This record gives calculated volume per atom and density for 10 crystals that contain oxygen. The calculations were run in MACE with MACE-MPA-0+D3(BJ). The mean atomic mass was not a result of the calculations. It followed from the chemical formula.

```
crystal                    volume per atom (Å³)  density (g/cm³)  mean atomic mass (u)
CsInO2 (P6_3/mmc)                        17.228              6.7                  69.9
Ba3SiO5 (I4/mcm)                         17.041              5.6                  57.8
In6WO12 (R-3)                            12.655              7.4                  56.0
Sr2ZrO4 (Pbam)                           15.062              5.2                  47.2
Zr2HfSiO8 (P-4m2)                        10.882              6.6                  43.1
LaPO4 (I4_1/amd)                         13.748              4.7                  39.0
Mg3Cd2O5 (Immm)                          10.964              5.7                  37.8
SnCO4 (I-4)                              12.816              4.2                  32.5
LiNbO3 (cubic perovskite)                12.573              3.9                  29.6
Mg2ZnO3 (P-3m1)                           9.545              4.7                  27.0
```

The volume per atom ranged from 9.545 Å³ for Mg2ZnO3 to 17.228 Å³ for CsInO2. In most cases, the crystals with the higher mean atomic mass also showed the larger volume per atom. The trend did not hold for Zr2HfSiO8 compared with SnCO4. Although Zr2HfSiO8 had the higher mean atomic mass (43.1 u versus 32.5 u), its volume per atom (10.882 Å³) was smaller than that of SnCO4 (12.816 Å³). Another departure from the tendency was recorded for In6WO12 against LaPO4. Although In6WO12 had the higher mean atomic mass of the two (56.0 u versus 39.0 u), its volume per atom was smaller than that of LaPO4 (12.655 Å³ versus 13.748 Å³).